This entry collects the Debye temperature, maximum zone-centre phonon frequency without LO shift and c-axis lattice thermal conductivity at 300 K of 6 crystals of space group P3m1. The values are results of PET-OMAD-S calculations performed with UPET. Unlike the other columns, the mean atomic mass requires no calculation, being fixed by the formula.

<table>
<tr><th>crystal</th><th>elastic Debye temperature (K)</th><th>max. phonon at Γ, no LO shift (cm⁻¹)</th><th>mean atomic mass (u)</th><th>c-axis lattice thermal conductivity at 300 K (W/(m K))</th></tr>
<tr><td>YScInN3</td><td>558</td><td>599.03</td><td>48</td><td>7.35</td></tr>
<tr><td>MgZnCdS3</td><td>278</td><td>365.19</td><td>50</td><td>6.25</td></tr>
<tr><td>Al2Ga4As3P3</td><td>365</td><td>427.16</td><td>54</td><td>19.80</td></tr>
<tr><td>MgZn2Te3</td><td>204</td><td>272.34</td><td>90</td><td>9.56</td></tr>
<tr><td>MgCd2Te3</td><td>157</td><td>251.07</td><td>105</td><td>4.27</td></tr>
<tr><td>ZnCdTe2</td><td>183</td><td>176.04</td><td>108</td><td>3.26</td></tr>
</table>

The highest maximum zone-centre phonon frequency without LO shift in the table belongs to YScInN3 (599.03 cm⁻¹). The lowest is that of ZnCdTe2 (176.04 cm⁻¹). Crystals with a higher maximum zone-centre phonon frequency without LO shift tend, on the whole, to have a higher Debye temperature as well. The tendency does not hold for MgCd2Te3 and ZnCdTe2. With a maximum zone-centre phonon frequency without LO shift of 251.07 cm⁻¹, MgCd2Te3 lies above ZnCdTe2 at 176.04 cm⁻¹, yet the Debye temperature of MgCd2Te3 is lower, with 157 K against 183 K. The mean maximum zone-centre phonon frequency without LO shift is 233.15 cm⁻¹ for the 3 crystals that contain tellurium, as against 463.79 cm⁻¹ for the rest of the table. Some of these crystals exist only on paper, and calculations of this type do not indicate whether all of them can be produced.